16 crystals of two elements. Columns: mean nearest-neighbour distance, formation energy and density. Values calculated with r2SCAN, run in VASP 6.6.1. Mean atomic mass is not a calculated result. It follows from the formula.

```
crystal  structure  mean atomic mass (u)  mean nearest-neighbour distance (Å)  formation energy (eV/atom)  density (g/cm³)
Al2O3          R3m                  20.4                                 1.86                     -3.2659             3.76
NaSi5      P-42_1m                  27.2                                 2.42                      0.1646             2.50
MgS2          R-3m                  29.5                                 2.25                     -1.0160             2.40
Ti3C2     P6_3/mmc                  33.5                                 2.09                     -0.8626             4.52
LiGa         Fd-3m                  38.3                                 2.67                     -0.3822             4.34
Si5Sn         P2/m                  43.2                                 2.39                      0.0912             3.23
ZnS      NiAs type                  48.7                                 2.54                     -0.6434             4.93
Sc2Ga     P6_3/mmc                  53.2                                 2.87                     -0.5488             4.33
SiGe2           Pm                  57.8                                 2.40                      0.0157             4.40
CoGe     CsCl type                  65.8                                 2.51                      0.0792             8.96
RuGe2       I4/mcm                  82.1                                 2.55                     -0.0906             8.78
CsCl     CsCl type                  84.2                                 3.59                     -2.2352             3.93
LaS      rock salt                  85.5                                 2.94                     -2.4529             5.58
Nb3Sb2        R-3m                 104.4                                 2.87                     -0.2766             8.11
TaPd        P4/mmm                 143.7                                 2.80                     -0.2779            14.81
PbSb        P4/mmm                 164.5                                 3.13                      0.0744             8.70
```

The highest density belongs to TaPd (14.81 g/cm³) and the lowest to MgS2 (2.40 g/cm³). In most rows a higher mean atomic mass goes with a higher density.

CsCl vs ZnS: the mean atomic mass of CsCl is higher (84.2 u vs 48.7 u), its density lower (3.93 g/cm³ vs 4.93 g/cm³). Contrary to the trend. For CsCl the mean atomic mass is higher than for ZnS, yet CsCl has the lower density. Its atoms occupy 35.54 Å³ each, those of ZnS 16.41 Å³. One more deviation concerns Sc2Ga and Ti3C2. Of the two, Sc2Ga has the higher mean atomic mass, 53.2 u to 33.5 u. Its density (4.33 g/cm³) is nevertheless lower than that of Ti3C2 (4.52 g/cm³). Although the atoms of Sc2Ga are heavier than those of Ti3C2, Sc2Ga is less dense, because each atom takes up more room (20.38 Å³ against 12.33 Å³). Averaged over the 3 crystals that contain silicon, the density is 3.38 g/cm³. Over the rest it is 6.40 g/cm³.